# Distance to the site's neighbours and density of states near the Fermi level of nickel-doped crystals

The following table gives distance to the site's neighbours and density of states near the Fermi level for 16 nickel-doped crystals, as calculated by the unnamed code at the r2SCAN level.

```
crystal        crystal structure                      defect  mean distance to neighbours (Å)  DOS within 0.4 eV of the Fermi level (states/eV per atom)
CoS                    NiAs type  Ni-doped, cell of 36 atoms                           2.3974                                                      0.609
Pt2Ge                      P-62m  Ni-doped, cell of 27 atoms                           2.7725                                                      0.225
ZrHf4Ti2IrSi8                 Pm  Ni-doped, cell of 32 atoms                           2.6194                                                      0.403
Mo                           bcc  Ni-doped, cell of 32 atoms                           2.7314                                                      0.661
Sb                          R-3m  Ni-doped, cell of 32 atoms                           2.7787                                                      0.311
TiCoSi                     P-62m  Ni-doped, cell of 27 atoms                           2.6291                                                      0.630
Ti2Al2RhIrRu2               I4mm  Ni-doped, cell of 32 atoms                           2.7879                                                      0.304
Cu3AsSe4                   I-42m  Ni-doped, cell of 32 atoms                           2.2908                                                      0.400
Fe5SiB2                   I4/mcm  Ni-doped, cell of 32 atoms                           2.1430                                                      0.536
W2MoSi6                     C2/m  Ni-doped, cell of 45 atoms                           2.5787                                                      0.258
CuSn                   NiAs type  Ni-doped, cell of 32 atoms                           2.6052                                                      0.286
CoSi2                   fluorite  Ni-doped, cell of 48 atoms                           2.3013                                                      0.388
CaLiSn                     P-6m2  Ni-doped, cell of 36 atoms                           2.6757                                                      0.479
AlCo                   CsCl type  Ni-doped, cell of 32 atoms                           2.4603                                                      0.496
PdTe2                  CdI2 type  Ni-doped, cell of 27 atoms                           2.6083                                                      0.447
IrRuSi2                   P4/mmm  Ni-doped, cell of 32 atoms                           2.6900                                                      0.535
```

Density of states near the Fermi level: maximum 0.661 states/eV per atom for Ni-doped Mo, minimum 0.225 states/eV per atom for Ni-doped Pt2Ge. No clear dependence of density of states near the Fermi level on distance to the site's neighbours is apparent in these data. Ni-doped TiCoSi and Ni-doped CuSn have nearly the same distance to the site's neighbours (2.6291 Å and 2.6052 Å) but clearly different density of states near the Fermi level (0.630 states/eV per atom and 0.286 states/eV per atom).